Minimum direct gaps of crystals with the zinc-blende structure

Minimum direct gaps of 13 crystals with the zinc-blende structure, from G0W0@PBE calculations in VASP. Prior structure relaxation: PBEsol. Mean atomic mass follows from the formula, not from the calculations.

| crystal | mean atomic mass (u) | minimum direct gap (eV) |
|---|---|---|
| ZrC | 51.62 | 0.5 |
| CuI | 95.22 | 2.1 |
| BSb | 66.28 | 3.3 |
| SiC | 20.05 | 5.6 |
| AlP | 28.98 | 4.2 |
| PbS | 119.63 | 1.8 |
| SiSn | 73.40 | 1.3 |
| AlN | 20.49 | 5.8 |
| ZnSe | 72.18 | 2.4 |
| AlAs | 50.95 | 3.0 |
| GaN | 41.87 | 2.9 |
| MgTe | 75.95 | 3.7 |
| MgS | 28.18 | 5.1 |

On the whole, the larger the minimum direct gap, the lower the mean atomic mass. An exception is MgTe: its minimum direct gap is larger than that of ZrC (3.7 eV against 0.5 eV), yet its mean atomic mass is higher (75.95 u against 51.62 u).